Calculated values of mean nearest-neighbour distance, electron affinity, minimum direct gap and surface energy for films that contain sulfur

The table below gives the mean nearest-neighbour distance, electron affinity, minimum direct gap and surface energy for 8 films that contain sulfur. All values were obtained from r2SCAN calculations carried out in VASP.

```
crystal           crystal structure    film  mean nearest-neighbour distance (Å)  electron affinity (eV)  minimum direct gap (eV)  surface energy (J/m²)
Zn2CdSeS2(11-20)               P3m1   5.9 Å                               2.3473                    3.67                      2.4                   0.40
CdHgSeS(11-20)                 P3m1   4.2 Å                               2.4942                    3.90                      2.1                   0.23
ZrSO(100)                    P4/nmm   5.4 Å                               2.2788                    3.93                      2.0                   1.10
Pb4TeSeS2(100)                 C2/m  14.1 Å                               2.8226                    4.09                      1.6                   0.39
ZnHgSeS(11-20)                 P3m1   6.1 Å                               2.3620                    4.11                      2.0                   0.29
Ga4CdAs4S(11-20)                R3m   6.0 Å                               2.4120                    4.57                      0.9                   0.69
HfSnS4(110)                    Imma   7.8 Å                               2.4372                    5.23                      1.2                   0.46
HfTiS4(010)                      Pc   6.2 Å                               2.3495                    5.38                      1.5                   0.25
```

The electron affinity and the minimum direct gap are inversely correlated: where the electron affinity is larger, the minimum direct gap is usually smaller. For HfTiS4(010) and Ga4CdAs4S(11-20) the trend is reversed: HfTiS4(010) has the larger electron affinity of the two (5.38 eV against 4.57 eV), while its minimum direct gap is larger (1.5 eV against 0.9 eV). With a minimum direct gap of 2.4 eV, Zn2CdSeS2(11-20) stands at the upper end of the range, while Ga4CdAs4S(11-20), at 0.9 eV, marks the lower end.